For 6 crystals of space group R3 that contain oxygen, the lattice parameter c and Poisson's ratio were calculated with PBE in SIESTA, and the results are collected below. The mean atomic mass in the table is not a result of the calculations but follows directly from the formula. Calculations of this kind do not tell us whether all of these crystals can actually be made, and some of them exist only on paper.

```json
[
  {"crystal": "Mg2SiSnO6", "c (Å)": 13.793, "Poisson's ratio": 0.2486, "mean atomic mass (u)": 29},
  {"crystal": "Sc2AlInO6", "c (Å)": 14.155, "Poisson's ratio": 0.3063, "mean atomic mass (u)": 33},
  {"crystal": "MgHf2ZnO6", "c (Å)": 14.367, "Poisson's ratio": 0.2898, "mean atomic mass (u)": 54},
  {"crystal": "ScIn3O6", "c (Å)": 14.724, "Poisson's ratio": 0.3198, "mean atomic mass (u)": 49},
  {"crystal": "ZrHfCd2O6", "c (Å)": 14.770, "Poisson's ratio": 0.3608, "mean atomic mass (u)": 59},
  {"crystal": "NaLiMgC2O6", "c (Å)": 16.764, "Poisson's ratio": 0.2319, "mean atomic mass (u)": 16}
]
```

Crystals with a higher mean atomic mass tend to have a higher Poisson's ratio as well. One exception is MgHf2ZnO6, which has a higher mean atomic mass than Sc2AlInO6 (54 u against 33 u) but a lower Poisson's ratio (0.2898 against 0.3063). Of the crystals in the table, ZrHfCd2O6 has the highest Poisson's ratio, at 0.3608, while NaLiMgC2O6 has the lowest, at 0.2319. If we separate the 3 crystals that contain magnesium from the rest, their mean Poisson's ratio is 0.2568, compared with 0.3290 for the rest.